Here are surface energy and mean nearest-neighbour distance for 12 films that contain molybdenum. All values come from MACE-MPA-0 calculations run in MACE.

```
crystal        crystal structure    film  surface energy (J/m²)  mean nearest-neighbour distance (Å)
TiMo5(100)                  P2/m  11.0 Å                   3.30                                2.624
VMo4(010)                   Fmmm   4.4 Å                   2.55                                2.609
ScGa4Mo2(101)             I4/mmm   8.2 Å                   1.40                                2.601
AgMo(010)                 P2_1/m   6.1 Å                   1.55                                2.572
TiCu2Mo(100)              Pmn2_1   6.6 Å                   1.73                                2.561
W4Mo(0001)                  R-3m   4.5 Å                   3.73                                2.547
WMo2(0001)             CdI2 type   5.4 Å                   3.24                                2.542
GaMo4Se8(001)              F-43m   5.1 Å                   0.34                                2.479
WMo3C4(100)                 Imm2   7.2 Å                   3.42                                2.123
Mo2N(10-11)                 R-3m   9.8 Å                   1.74                                2.112
WMoN2(100)                  Imm2   5.7 Å                   2.04                                2.054
WMoB2(100)                 I-4m2   6.2 Å                   3.35                                2.052
```

Mean nearest-neighbour distance and surface energy look unrelated in this set, at least as far as we can tell from the table. TiCu2Mo(100) and W4Mo(0001) sit side by side in mean nearest-neighbour distance, at 2.561 Å and 2.547 Å, but come apart in surface energy, at 1.73 J/m² and 3.73 J/m².